The band gap, ionisation energy and electron affinity of films with (0001) faces that contain oxygen

For 7 films with (0001) faces that contain oxygen, the table shows the band gap, ionisation energy and electron affinity. These were obtained from r2SCAN+rVV10 calculations in VASP. All structures had first been relaxed with PBE.

| crystal | crystal structure | film | band gap (eV) | ionisation energy (eV) | electron affinity (eV) |
|---|---|---|---|---|---|
| Al2O3(0001) | R-3c | 13.1 Å | 5.48 | 6.88 | 1.398 |
| MgSiO3(0001) | R-3 | 9.1 Å | 4.70 | 5.49 | 0.796 |
| La2O3(0001) | P-3m1 | 12.4 Å | 4.41 | 5.83 | 1.420 |
| SiO2(0001) | P3_221 | 5.5 Å | 3.90 | 8.68 | 4.784 |
| GeO2(0001) | P3_221 | 9.6 Å | 3.81 | 8.71 | 4.899 |
| SnO2(0001) | P3_221 | 10.6 Å | 2.12 | 7.83 | 5.708 |
| In2O3(0001) | R-3c | 12.3 Å | 1.67 | 6.55 | 4.881 |

The electron affinity ranges from 0.796 eV for MgSiO3(0001) to 5.708 eV for SnO2(0001). As a tendency, the band gap is smaller in crystals whose electron affinity is larger. This does not hold for every pair. Al2O3(0001) and MgSiO3(0001) go against this tendency. The electron affinity of Al2O3(0001) is larger, 1.398 eV against 0.796 eV. Yet its band gap is larger, 5.48 eV against 4.70 eV. The electron affinity is almost equal for GeO2(0001) (4.899 eV) and In2O3(0001) (4.881 eV). The band gap, however, is 3.81 eV for GeO2(0001) and 1.67 eV for In2O3(0001).